Crystals of space group Fm-3m that contain oxygen: density, minimum direct gap and lattice parameter a

Below are density, minimum direct gap and lattice parameter a for 15 crystals of space group Fm-3m that contain oxygen. These are calculated values, obtained with r2SCAN in VASP. The mean atomic mass needs no calculation. It is fixed by the formula.

```
crystal    density (g/cm³)  minimum direct gap (eV)  mean atomic mass (u)  a (Å)
LaScAl2O6             5.45                    2.138                  33.4  7.411
Ca2MgWO6              5.39                    3.260                  38.4  7.794
SrCaZr2O6             4.78                    3.874                  40.6  8.266
TiGe2SnO6             5.55                    2.209                  40.8  7.875
K2NbBiO6              5.72                    0.750                  47.6  8.208
Ba2SrSO6              5.93                    4.204                  49.0  8.188
Ba2ScNbO6             6.03                    3.217                  50.9  8.245
Ba2SbPO6              6.56                    3.184                  52.3  8.093
Ba2ZnMoO6             6.61                    2.699                  53.2  8.118
SrCaHf2O6             7.06                    4.302                  58.1  8.175
La2ScBiO6             6.79                    0.435                  62.8  8.502
Ba2LuNbO6             7.22                    3.466                  63.9  8.375
Ba3WO6                6.61                    3.166                  69.2  8.860
SrPb2TeO6             7.90                    2.647                  72.6  8.482
LaTaPb2O6             8.61                    2.068                  83.0  8.619
```

The mean atomic mass and the lattice parameter a tend to increase together in this table. Compare Ba2SbPO6 with SrCaZr2O6. The mean atomic mass is 52.3 u for Ba2SbPO6 and 40.6 u for SrCaZr2O6. The lattice parameter a is 8.093 Å for Ba2SbPO6 and 8.266 Å for SrCaZr2O6, so Ba2SbPO6 has the smaller lattice parameter a despite its higher mean atomic mass. Ba3WO6 and LaScAl2O6 mark the two ends of the lattice parameter a range. The value is 8.860 Å for Ba3WO6 and 7.411 Å for LaScAl2O6.